# Single layers: electron affinity, band gap, energy above the bulk and ionisation energy from calculation

The table below lists the electron affinity, band gap, energy above the bulk and ionisation energy of 10 single layers, all calculated with PBE+D3(BJ) in GPAW.

```
crystal	electron affinity (eV)	band gap (eV)	energy above the bulk (J/m²)	ionisation energy (eV)
MnC2O6	6.628	1.76	0.10	8.391
Cd2I3Cl	4.033	2.25	0.20	6.286
NiCl2	5.361	1.18	0.23	6.542
YIO	2.705	3.53	0.30	6.232
Bi2PICl2	3.901	1.22	0.31	5.116
In2Te5	3.892	1.07	0.39	4.960
HfTeS	5.175	0.00	0.42	5.239
TeO2	3.418	2.56	0.52	5.974
NaBH4O4	1.281	4.69	0.56	5.969
AsP	3.924	0.62	0.62	4.546
```

The lowest energy above the bulk is found for MnC2O6 (0.10 J/m²), the highest energy above the bulk for AsP (0.62 J/m²). In most cases, a higher ionisation energy goes together with a lower energy above the bulk. One deviation concerns TeO2 and Bi2PICl2, where the ionisation energy is higher for TeO2 (5.974 eV, compared with 5.116 eV for Bi2PICl2) but the energy above the bulk of TeO2 (0.52 J/m²) is higher than that of Bi2PICl2 (0.31 J/m²). Splitting the table into the 3 crystals that contain chlorine and the rest gives mean values of energy above the bulk of 0.25 J/m² and 0.42 J/m², respectively.